## The density of states near the Fermi level, shear modulus and lattice parameter a of crystals of the CsCl type

The table summarizes PBE results from SIESTA for the density of states near the Fermi level, shear modulus and lattice parameter a of 9 crystals of the CsCl type.

```
crystal,DOS within 0.2 eV of the Fermi level (states/eV per atom),shear modulus (GPa),a (Å)
MgSc,1.24,29.8,3.5955
LiPb,0.35,13.4,3.5887
HfPt,0.81,33.4,3.3323
ZrRu,0.32,84.6,3.2744
HfRu,0.23,96.2,3.2506
TaW,0.73,80.3,3.2436
HfCo,0.88,65.0,3.1627
TiRu,0.25,111.4,3.0873
ZnNi,0.59,48.1,2.8691
```

Among these crystals, TiRu has the highest shear modulus at 111.4 GPa, while LiPb has the lowest at 13.4 GPa. Looking down the table, the crystals with a higher shear modulus mostly show a lower density of states near the Fermi level. Still, there are departures from the trend, such as HfCo and LiPb. Here HfCo has the higher shear modulus, at 65.0 GPa against 13.4 GPa, while its density of states near the Fermi level is higher, at 0.88 states/eV per atom against 0.35 states/eV per atom. The series TiRu 111.4 GPa, ZrRu 84.6 GPa, HfRu 96.2 GPa shows no steady trend in the shear modulus as one element moves down its group. The 3 crystals that contain ruthenium have a mean shear modulus of 97.4 GPa, compared with 45.0 GPa for the rest.